For 13 point defects in crystals that contain magnesium the calculated outward shift of the neighbours and defect formation energy are given below. The calculations used MACE-MPA-0 and were run in MACE 0.3.16.

<table>
<tr><th>crystal</th><th>crystal structure</th><th>defect</th><th>mean outward shift of neighbours (Å)</th><th>defect formation energy (eV)</th></tr>
<tr><td>Mg2Sn3O8</td><td>P6_3mc</td><td>Mg vacancy (4-fold site), cell of 25 atoms</td><td>0.2</td><td>8.11</td></tr>
<tr><td>CaMgC2O6</td><td>R-3</td><td>Mg vacancy, cell of 39 atoms</td><td>0.2</td><td>7.99</td></tr>
<tr><td>MgZn5O6</td><td>P3m1</td><td>Zn vacancy (site 2 of 5), cell of 35 atoms</td><td>0.3</td><td>4.44</td></tr>
<tr><td>MgZnO2</td><td>P3m1</td><td>Zn vacancy (site 2 of 3), cell of 35 atoms</td><td>0.3</td><td>4.39</td></tr>
<tr><td>MgZnS2</td><td>P-4m2</td><td>Zn vacancy, +1.5% biaxial strain in the (001) plane, cell of 31 atoms</td><td>0.0</td><td>4.01</td></tr>
<tr><td>Mg5Te3Se2</td><td>C2/m</td><td>Te vacancy (site 2 of 2), cell of 39 atoms</td><td>0.2</td><td>2.32</td></tr>
<tr><td>YbMg2Bi2</td><td>P-3m1</td><td>Bi vacancy, −1.2% biaxial strain in the (0001) plane, cell of 29 atoms</td><td>−0.1</td><td>2.31</td></tr>
<tr><td>MgAu</td><td>CsCl type</td><td>Mg-on-Au antisite, cell of 32 atoms</td><td>0.1</td><td>2.12</td></tr>
<tr><td>Mg2ZnCdTe4</td><td>P3m1</td><td>Cd vacancy, cell of 31 atoms</td><td>−0.2</td><td>1.66</td></tr>
<tr><td>MgCuP</td><td>Pnma</td><td>Mg vacancy, cell of 23 atoms</td><td>0.0</td><td>1.32</td></tr>
<tr><td>MgZnSiO4</td><td>Imma</td><td>Si-on-Zn antisite, cell of 28 atoms</td><td>0.1</td><td>1.07</td></tr>
<tr><td>MgZnCdTe3</td><td>P3m1</td><td>Zn-on-Mg antisite, cell of 24 atoms</td><td>−0.1</td><td>0.85</td></tr>
<tr><td>Li2MgPb</td><td>Heusler</td><td>Mg vacancy, cell of 31 atoms</td><td>−0.2</td><td>0.22</td></tr>
</table>

Crystals with a larger outward shift of the neighbours tend to have a higher defect formation energy as well, though not in every case. Compare the Si-on-Zn antisite in MgZnSiO4 and the Bi vacancy in YbMg2Bi2: outward shift of the neighbours 0.1 Å and −0.1 Å, defect formation energy 1.07 eV and 2.31 eV. Here the crystal with the larger outward shift of the neighbours has the lower defect formation energy, against the trend. A further exception is the Zn vacancy in MgZnO2 compared with the Mg vacancy in Mg2Sn3O8. Although the Zn vacancy in MgZnO2 has a larger outward shift of the neighbours (0.3 Å versus 0.2 Å), its defect formation energy of 4.39 eV is lower than the 8.11 eV found for the Mg vacancy in Mg2Sn3O8.

The defect energies are for neutral defects, with atoms exchanged with the pure elements.